## Point defects in crystals that contain oxygen: substitution energy, distance to the site's neighbours and change in volume per atom

Below are the substitution energy, distance to the site's neighbours and change in volume per atom of 17 point defects in crystals that contain oxygen. The calculations used SevenNet-l3i5 as implemented in SevenNet.

```
crystal     crystal structure                      defect  substitution energy (eV)  mean distance to neighbours (Å)  change in volume (%)
ReO3                ReO3 type   N-doped, cell of 32 atoms                       3.4                             1.85                  0.32
Ba2SnO4                I4/mmm  Si-doped, cell of 35 atoms                      -1.8                             1.88                 -3.27
CdSnO3                   Pnma  Ge-doped, cell of 40 atoms                       0.5                             1.98                 -1.83
Zn2Al3GaO8               R-3m  Cu-doped, cell of 28 atoms                       2.6                             1.98                 -0.21
MgZn2O3                  P3m1   N-doped, cell of 24 atoms                       5.2                             2.02                  0.26
TiGe2SnO6                 R3m  Hf-doped, cell of 40 atoms                      -1.6                             2.09                  2.00
ScAlO3                    R32   F-doped, cell of 40 atoms                       0.8                             2.17                  0.69
MgZnGe2O6                  R3  Li-doped, cell of 40 atoms                       2.7                             2.19                  0.38
ZnGeO3                   Pnma   S-doped, cell of 40 atoms                       3.1                             2.25                  3.05
MgZnO2                   R-3m   F-doped, cell of 28 atoms                       0.5                             2.28                  2.30
ScTaPb2O6                Amm2  In-doped, cell of 30 atoms                       0.8                             2.29                 -0.07
MgO                 rock salt  As-doped, cell of 54 atoms                       9.2                             2.35                  4.99
YGaO3                    Pnma   P-doped, cell of 40 atoms                       6.2                             2.46                  3.87
ZrHfO4                     Pc   S-doped, cell of 24 atoms                       4.7                             2.46                  1.35
Zr2HfTiO8                  P2   S-doped, cell of 48 atoms                       4.3                             2.49                  0.78
La3AlO                  Pm-3m   S-doped, cell of 40 atoms                       3.2                             2.73                  3.69
Bi2SO2                 I4/mmm  Cl-doped, cell of 25 atoms                       2.2                             2.77                  5.16
```

- Of all entries, Cl-doped Bi2SO2 has the largest change in volume per atom (5.16 %) and Si-doped Ba2SnO4 the smallest change in volume per atom (-3.27 %).
- The distance to the site's neighbours and the change in volume per atom tend to rise together: a larger distance to the site's neighbours usually comes with a larger change in volume per atom.
- The tendency does not hold for In-doped ScTaPb2O6 and Hf-doped TiGe2SnO6. Although In-doped ScTaPb2O6 has a larger distance to the site's neighbours (2.29 Å against 2.09 Å), its change in volume per atom of -0.07 % is smaller than the 2.00 % of Hf-doped TiGe2SnO6.
- N-doped ReO3 and Si-doped Ba2SnO4 share almost the same distance to the site's neighbours (1.85 Å and 1.88 Å). The change in volume per atom still differs clearly, 0.32 % for N-doped ReO3 against -3.27 % for Si-doped Ba2SnO4.
- The 3 crystals that contain tin have a mean change in volume per atom of -1.03 %, the others a mean of 1.90 %.

Only neutral defects are considered. Their energies assume that atoms are exchanged with the pure elements.